### Crystals that contain phosphorus: densities of states near the Fermi level

The table lists densities of states near the Fermi level for 16 crystals that contain phosphorus, calculated with SCAN in VASP 6.6.1. Structural relaxation was performed separately, with PBE. The mean atomic mass follows from the chemical formula and is therefore not an output of the calculations.

| crystal | mean atomic mass (u) | DOS within 0.2 eV of the Fermi level (states/eV per atom) |
|---|---|---|
| Ba2Pd4Bi3P (P4mm) | 135.8 | 0.516 |
| Ta4PBr (P4mm) | 139.1 | 0.617 |
| AlIn2SbP2 (I4mm) | 73.4 | 0.316 |
| Sb4P3Cl3 (Cm) | 68.6 | 0.406 |
| Ta2Au2P3Cl3 (Amm2) | 95.5 | 0.358 |
| ZrZnP (P-62m) | 62.5 | 0.534 |
| MgRuP2 (R3m) | 46.8 | 0.840 |
| Cr2PI (Pmn2_1) | 65.5 | 0.549 |
| HfVP2 (Imm2) | 72.8 | 0.406 |
| AlBP2 (C2/m) | 24.9 | 0.239 |
| VCrP2 (Imm2) | 41.2 | 0.576 |
| MgOsP2 (R3m) | 69.1 | 0.856 |
| Ni2PI (Pmn2_1) | 68.8 | 0.542 |
| Ga3Sb2P (P3m1) | 80.6 | 0.046 |
| NiP2 (Pnnm) | 40.2 | 0.204 |
| SrInP (P-6m2) | 77.8 | 0.392 |

The values of density of states near the Fermi level and mean atomic mass in the table are not related in a clear way. For the subset of 3 crystals that contain antimony, the average density of states near the Fermi level is 0.256 states/eV per atom. The complementary subset averages 0.510 states/eV per atom.